For 12 crystals of three elements, formation energy, volume per atom and maximum atomic spin moment were computed with VASP 6.6.1 at the PBE level and are collected below. Mean atomic masses follow directly from the chemical formulae and were not computed.

| crystal | formation energy (eV/atom) | mean atomic mass (u) | volume per atom (Å³) | max. spin moment of an atom (μB) |
|---|---|---|---|---|
| Sr3V4In (I4/mcm) | 0.698 | 73 | 29.5 | 0.00 |
| MnAg2Sn2 (Imma) | 0.153 | 102 | 21.2 | 3.23 |
| Cr2Al3Ag10 (Immm) | 0.079 | 84 | 17.0 | 3.58 |
| Fe2Co2Ni (C2/m) | 0.013 | 58 | 11.3 | 2.60 |
| LiMn2Ge3 (I4_1/amd) | -0.034 | 56 | 14.1 | 2.67 |
| V3Cr2Ga6 (Pmmn) | -0.079 | 61 | 14.4 | 1.07 |
| La3Ni13C2 (P6/mmm) | -0.232 | 67 | 13.4 | 0.00 |
| Ti4CoSi (P4/mcc) | -0.434 | 46 | 15.3 | 0.00 |
| Hf3AlNi2 (Fd-3m) | -0.453 | 113 | 16.7 | 0.00 |
| FeMo4Se8 (F-43m) | -0.470 | 82 | 20.6 | 3.25 |
| Ba4Ni5P5 (Cmcm) | -0.677 | 71 | 20.1 | 0.00 |
| TiCrSe2 (P-3m1) | -0.689 | 64 | 18.1 | 3.44 |

The tabulated values show no consistent link between volume per atom and maximum atomic spin moment. Nearly the same volume per atom (17.0 Å³, 16.7 Å³) does not imply similar maximum atomic spin moment, as Cr2Al3Ag10 (3.58 μB) and Hf3AlNi2 (0.00 μB) show. Among the 4 crystals that contain nickel, the mean maximum atomic spin moment is 0.65 μB. For all others it is 2.15 μB.